Calculated density, formation energy and mean nearest-neighbour distance of crystals that contain arsenic

For 10 crystals that contain arsenic, the density, formation energy and mean nearest-neighbour distance were calculated with PBEsol. The program used was the unnamed code. The table below shows the results.

\begin{tabular}{lrrrr}
\hline
crystal & structure & density (g/cm³) & formation energy (eV/atom) & mean nearest-neighbour distance (Å) \\
\hline
Al5InAs6 & P3m1 & 4.1 & -0.38 & 2.4721 \\
Al2Ga2As3N & Amm2 & 4.7 & -0.27 & 2.2137 \\
In4Sb3As & Amm2 & 5.7 & -0.09 & 2.7340 \\
AlGaIn2AsP3 & P1 & 4.4 & -0.31 & 2.4208 \\
NbMoAs4 & P2/c & 7.9 & -0.44 & 2.5539 \\
Co2SbAs & Cm & 8.9 & -0.25 & 2.3552 \\
Ga3CuAs2Se2 & P-4m2 & 5.4 & -0.37 & 2.4169 \\
Al5GaIn2Sb4As4 & P1 & 4.6 & -0.05 & 2.5358 \\
B4As2PN & R3m & 4.4 & -0.01 & 1.8551 \\
AlGaAsP & P3m1 & 3.9 & -0.42 & 2.3861 \\
\hline
\end{tabular}

The highest density in the table belongs to Co2SbAs (8.9 g/cm³), and the lowest to AlGaAsP (3.9 g/cm³). In this table, the mean nearest-neighbour distance and the density show no clear relation. Split the table in two groups. The 5 crystals that contain aluminium have a mean density of 4.3 g/cm³, and all others have a mean of 6.5 g/cm³.